# The maximum atomic spin moment and degree of spin polarisation near the Fermi level of crystals of three elements

What follows is a table of 6 crystals of three elements together with their maximum atomic spin moment and degree of spin polarisation near the Fermi level. The values are not measured but calculated, using LDA as implemented in GPAW 26.7.0. All structures had first been relaxed with r2SCAN, and the present calculations were carried out on these relaxed structures. The mean atomic mass is listed alongside the calculated values, although it follows simply from the composition given by the formula.

```
crystal,structure,mean atomic mass (u),max. spin moment of an atom (μB),degree of spin polarisation (%)
TiMn2Ga5,I4/mmm,63,2.36,6.80
Mn5FeSn2,Amm2,71,2.93,45.73
Co4PtGe,P-6m2,84,1.58,54.82
CaCo2As2,I4/mmm,62,0.59,4.34
SrRuO3,cubic perovskite,47,0.66,12.65
VRh2Sn,I4/mmm,94,1.06,63.46
```

Among these crystals the degree of spin polarisation near the Fermi level is highest for VRh2Sn, at 63.46 %, and lowest for CaCo2As2, at 4.34 %. A tendency can be seen between the two properties, in that a higher degree of spin polarisation near the Fermi level usually comes with a higher mean atomic mass. Compare SrRuO3 and TiMn2Ga5. Although the degree of spin polarisation near the Fermi level of SrRuO3 is higher (12.65 % against 6.80 %), its mean atomic mass (47 u) is lower than the 63 u of TiMn2Ga5.